Crystals that contain iron: calculated density of states near the Fermi level and volume per atom

The table gives the density of states near the Fermi level and volume per atom of 16 crystals that contain iron, all of which I computed at the r2SCAN level using GPAW 26.7.0.

```
crystal,structure,DOS within 0.2 eV of the Fermi level (states/eV per atom),volume per atom (Å³)
FeCu2H6,Fm-3m,0.39,6.3
FeCoNi2B4,Pm,0.40,7.8
Fe3CoB4,Pm,0.57,8.0
FeO,rock salt,0.59,9.8
FeRe2B2,P4/mbm,0.61,9.9
MnFe3,P-6m2,1.16,10.1
FeSi,CsCl type,0.31,10.3
MnFeNi,P3m1,1.19,10.3
Fe7Co,Im-3m,0.67,11.6
FeCo2Pd,C2/m,0.68,12.6
TiFe,CsCl type,0.19,12.8
Fe2Ni,antifluorite,0.76,13.8
FeAg,CsCl type,0.56,15.3
SrFe2P2,I4/mmm,0.49,16.5
LaFeAsO,P4/nmm,0.52,17.3
LaFeGe3,I4mm,0.48,18.8
```

The volume per atom ranges from 6.3 Å³ for FeCu2H6 to 18.8 Å³ for LaFeGe3. I find no clear relation between the volume per atom and the density of states near the Fermi level in this set. For FeCo2Pd and TiFe, the densities of states near the Fermi level (0.68 states/eV per atom and 0.19 states/eV per atom) differ clearly, although the volumes per atom (12.6 Å³ and 12.8 Å³) are nearly the same.